Using r2SCAN as implemented in VASP, the band gap and mean nearest-neighbour distance were calculated for 16 crystals that contain rubidium. The results are shown below. The mean atomic mass is taken from the formula, not computed in the calculations.

| crystal | mean atomic mass (u) | band gap (eV) | mean nearest-neighbour distance (Å) |
|---|---|---|---|
| Rb3Ag3Bi2 (P-6m2) | 125 | 0.00 | 3.173 |
| RbPb2PBr2 (P-6m2) | 115 | 0.56 | 3.165 |
| Rb2Pt3S4 (Fmmm) | 98 | 1.61 | 2.625 |
| RbSbO3 (cubic perovskite) | 51 | 0.00 | 2.180 |
| RbVBr3 (P6_3/mmc) | 75 | 1.63 | 2.861 |
| RbK2BiI6 (Fm-3m) | 113 | 3.16 | 3.401 |
| CsRbO2 (Pmmn) | 63 | 2.25 | 2.201 |
| Rb2PdBr6 (Fm-3m) | 84 | 0.69 | 2.761 |
| Rb2NaAlF6 (Fm-3m) | 33 | 8.20 | 2.094 |
| CsRbGe2Br6 (Pm) | 84 | 3.55 | 2.715 |
| RbAlF4 (Pmmn) | 31 | 8.25 | 1.973 |
| Rb2InAgCl6 (Fm-3m) | 61 | 1.52 | 2.771 |
| RbIn2MoF6 (Fm-3m) | 53 | 0.62 | 2.349 |
| RbAu3S2 (C2/m) | 123 | 1.68 | 2.487 |
| Rb2PbClF6 (Fm-3m) | 53 | 0.00 | 2.402 |
| RbKWCl6 (F-43m) | 58 | 0.00 | 2.620 |

A mean band gap of 4.27 eV is found for the 4 crystals that contain fluorine, and one of 1.39 eV for the rest. The band gap does not follow the mean nearest-neighbour distance in any clear way for these crystals.

It is worth remembering that calculations like these do not show which of the crystals can be made. Some exist only on paper.